### Density, bulk modulus and elastic constant C44 across crystals that contain antimony

The rows hold 13 crystals that contain antimony. Their density, bulk modulus and elastic constant C44 are calculated values, obtained with PBEsol in VASP.

| crystal | structure | density (g/cm³) | bulk modulus (GPa) | C44 (GPa) |
|---|---|---|---|---|
| Ni3Sb | Cu3Au type | 9.92 | 192 | 77 |
| TiIrSb | half-Heusler | 10.56 | 173 | 73 |
| LuPdSb | half-Heusler | 10.04 | 104 | 56 |
| Cu2Sb | P4/nmm | 8.72 | 110 | 43 |
| Ga4InSb5 | I-4 | 5.60 | 49 | 36 |
| GaAlSb2 | R-3m | 6.08 | 65 | 34 |
| Al4SbAs3 | R3m | 3.86 | 66 | 31 |
| AlInSbP | R3m | 4.49 | 59 | 25 |
| Li4CuAuSb2 | R3m | 6.79 | 60 | 24 |
| GaIn2Sb3 | P3m1 | 5.64 | 45 | 20 |
| In4SbAs3 | P3m1 | 5.61 | 51 | 20 |
| AlSbO4 | I-4 | 3.08 | 17 | 10 |
| Ca2SbI | P3m1 | 3.62 | 28 | 1 |

Bulk modulus and elastic constant C44 go together, as a rule. A higher bulk modulus mostly comes with a higher elastic constant C44. Exceptions exist. Take Li4CuAuSb2: its bulk modulus, 60 GPa, is higher than that of Ga4InSb5, 49 GPa. Yet its elastic constant C44, 24 GPa, is lower than that of Ga4InSb5, 36 GPa. The highest elastic constant C44 belongs to Ni3Sb (77 GPa), and the lowest elastic constant C44 to Ca2SbI (1 GPa).